The table below gives the calculated change in volume per atom and distance to the site's neighbours of 9 point defects in crystals that contain oxygen, obtained with MACE-MPA-0 in MACE.

\begin{tabular}{lrrrr}
\hline
crystal & crystal structure & defect & change in volume (\%) & mean distance to neighbours (Å) \\
\hline
HfSnO4 & Cmmm & Bi-doped, +3\% biaxial strain in the (001) plane, cell of 24 atoms & 1.732 & 2.2464 \\
MnAl2O4 & spinel & Cu-doped, cell of 28 atoms & -0.796 & 2.0250 \\
MgZnSi2O6 & R3 & 12.5\% Ga & 2.012 & 1.9812 \\
Zr2N2O & Immm & 10\% V, +3\% biaxial strain in the (100) plane & -3.132 & 2.0128 \\
SiSn3O8 & R-3 & Sb-doped, cell of 24 atoms & 1.232 & 2.0608 \\
Mg2ZnO3 & I4/mmm & 10\% Li, +1.6\% biaxial strain in the (001) plane & -0.680 & 2.2019 \\
KLaTi2O6 & Amm2 & 8.33\% F & 0.869 & 2.1649 \\
Hf2SiSnO8 & I-4m2 & Y-doped, cell of 24 atoms & 4.048 & 2.1958 \\
CsCuO & Cmcm & 12.5\% F & 0.453 & 1.9922 \\
\hline
\end{tabular}

We see no obvious link between change in volume per atom and distance to the site's neighbours in this set. The change in volume per atom ranges from −3.132 % for Zr2N2O with 10% V to 4.048 % for Y-doped Hf2SiSnO8.